### Summary of computed formation energy, elastic constant C11 and lattice parameter a for crystals of the CsCl type

For 9 crystals of the CsCl type, the formation energy, elastic constant C11 and lattice parameter a were calculated with AM05 using SIESTA 5.4.2. The results are given in the table below.

\begin{tabular}{lrrr}
\hline
crystal & formation energy (eV/atom) & C11 (GPa) & a (Å) \\
\hline
FeCo & -0.023 & 311.12 & 2.796 \\
AlCo & -0.635 & 306.20 & 2.826 \\
HfCu & -0.082 & 177.66 & 3.186 \\
HfAu & -0.442 & 167.82 & 3.352 \\
LuAu & -0.854 & 163.37 & 3.477 \\
YAu & -0.840 & 151.02 & 3.533 \\
NaZn & 0.334 & 24.18 & 3.527 \\
NaAg & 0.142 & 23.58 & 3.521 \\
NaCd & 0.018 & 23.39 & 3.682 \\
\hline
\end{tabular}

The lattice parameter a tended to be smaller where the elastic constant C11 was higher, with some exceptions. An exception was YAu, whose elastic constant C11 of 151.02 GPa exceeded the 23.58 GPa of NaAg, while its lattice parameter a of 3.533 Å was larger than the 3.521 Å of NaAg. The elastic constant C11 ranged from 23.39 GPa for NaCd to 311.12 GPa for FeCo.